For 9 crystals of space group R3m that contain tellurium, the band gaps were computed at the LDA level with CP2K. The results are collected in the table. The crystal structures were relaxed beforehand with PBE+D3(BJ). The mean atomic mass given in the table is derived from the formula, not from the calculations.

| crystal | mean atomic mass (u) | band gap (eV) |
|---|---|---|
| Sc2Te2Se | 84.82 | 0.375 |
| Ga2TeSe | 86.50 | 0.182 |
| MoTeSe | 100.84 | 0.513 |
| BiSb3Te3S3 | 105.32 | 0.273 |
| ScSb3Te6 | 117.58 | 0.264 |
| YSb3Te6 | 121.98 | 0.291 |
| InSb3Te6 | 124.57 | 0.000 |
| MnInBiTe4 | 127.02 | 0.000 |
| BiSb3Te6 | 133.99 | 0.000 |

The mean atomic mass is mostly lower where the band gap is larger. Against this trend, the mean atomic mass of YSb3Te6 (121.98 u) is higher than that of Ga2TeSe (86.50 u), even though the band gap of YSb3Te6 (0.291 eV) is larger than that of Ga2TeSe (0.182 eV). The mean band gap amounts to 0.357 eV among the 3 crystals that contain selenium and to 0.138 eV among the rest.